## Transverse speed of sound, longitudinal speed of sound, shear modulus and elastic constant C12 for crystals of two elements

Covered here: 18 crystals of two elements, each with its transverse speed of sound, longitudinal speed of sound, shear modulus and elastic constant C12 as calculated by PET-OMAD-S in UPET.

```json
[
  {"crystal": "SiO2", "structure": "I-42d", "transverse speed of sound (km/s)": 3.7, "longitudinal speed of sound (km/s)": 5.3, "shear modulus (GPa)": 29.38, "C12 (GPa)": -38},
  {"crystal": "CaS", "structure": "rock salt", "transverse speed of sound (km/s)": 3.9, "longitudinal speed of sound (km/s)": 6.6, "shear modulus (GPa)": 40.14, "C12 (GPa)": 25},
  {"crystal": "MgTe", "structure": "zinc blende", "transverse speed of sound (km/s)": 1.5, "longitudinal speed of sound (km/s)": 3.7, "shear modulus (GPa)": 9.08, "C12 (GPa)": 37},
  {"crystal": "GaAs", "structure": "zinc blende", "transverse speed of sound (km/s)": 2.7, "longitudinal speed of sound (km/s)": 4.6, "shear modulus (GPa)": 37.52, "C12 (GPa)": 47},
  {"crystal": "MgSe", "structure": "wurtzite", "transverse speed of sound (km/s)": 1.9, "longitudinal speed of sound (km/s)": 4.4, "shear modulus (GPa)": 11.25, "C12 (GPa)": 48},
  {"crystal": "TiAg", "structure": "P4/nmm", "transverse speed of sound (km/s)": 2.0, "longitudinal speed of sound (km/s)": 4.4, "shear modulus (GPa)": 32.35, "C12 (GPa)": 48},
  {"crystal": "LaZn5", "structure": "P6/mmm", "transverse speed of sound (km/s)": 2.3, "longitudinal speed of sound (km/s)": 4.2, "shear modulus (GPa)": 38.69, "C12 (GPa)": 55},
  {"crystal": "NiSe2", "structure": "Pa-3", "transverse speed of sound (km/s)": 2.6, "longitudinal speed of sound (km/s)": 4.8, "shear modulus (GPa)": 47.27, "C12 (GPa)": 68},
  {"crystal": "CrSi2", "structure": "P6_422", "transverse speed of sound (km/s)": 5.2, "longitudinal speed of sound (km/s)": 8.7, "shear modulus (GPa)": 141.96, "C12 (GPa)": 70},
  {"crystal": "Ag2F", "structure": "CdI2 type", "transverse speed of sound (km/s)": 1.7, "longitudinal speed of sound (km/s)": 3.9, "shear modulus (GPa)": 25.70, "C12 (GPa)": 70},
  {"crystal": "WSn2", "structure": "P6_222", "transverse speed of sound (km/s)": 2.4, "longitudinal speed of sound (km/s)": 4.4, "shear modulus (GPa)": 68.80, "C12 (GPa)": 86},
  {"crystal": "Nb3Sb", "structure": "Pm-3n", "transverse speed of sound (km/s)": 3.0, "longitudinal speed of sound (km/s)": 5.5, "shear modulus (GPa)": 82.95, "C12 (GPa)": 98},
  {"crystal": "V2B", "structure": "CdI2 type", "transverse speed of sound (km/s)": 3.1, "longitudinal speed of sound (km/s)": 6.9, "shear modulus (GPa)": 55.39, "C12 (GPa)": 114},
  {"crystal": "Nb3Au", "structure": "Pm-3n", "transverse speed of sound (km/s)": 2.2, "longitudinal speed of sound (km/s)": 4.7, "shear modulus (GPa)": 55.17, "C12 (GPa)": 114},
  {"crystal": "PdSi", "structure": "P2_13", "transverse speed of sound (km/s)": 2.1, "longitudinal speed of sound (km/s)": 5.2, "shear modulus (GPa)": 35.18, "C12 (GPa)": 149},
  {"crystal": "AuPd3", "structure": "Cu3Au type", "transverse speed of sound (km/s)": 1.7, "longitudinal speed of sound (km/s)": 4.0, "shear modulus (GPa)": 39.98, "C12 (GPa)": 159},
  {"crystal": "MoN2", "structure": "P6_3/mmc", "transverse speed of sound (km/s)": 5.0, "longitudinal speed of sound (km/s)": 8.8, "shear modulus (GPa)": 186.09, "C12 (GPa)": 188},
  {"crystal": "W2Mo", "structure": "I4/mmm", "transverse speed of sound (km/s)": 2.6, "longitudinal speed of sound (km/s)": 5.1, "shear modulus (GPa)": 111.83, "C12 (GPa)": 207}
]
```

At 186.09 GPa, the shear modulus of MoN2 is the highest listed. MgTe sits at the other end with 9.08 GPa. In general, a higher shear modulus goes with a higher transverse speed of sound in this table. Consider Nb3Au and SiO2. Although the shear modulus of Nb3Au is higher (55.17 GPa against 29.38 GPa), its transverse speed of sound is lower: 2.2 km/s against 3.7 km/s.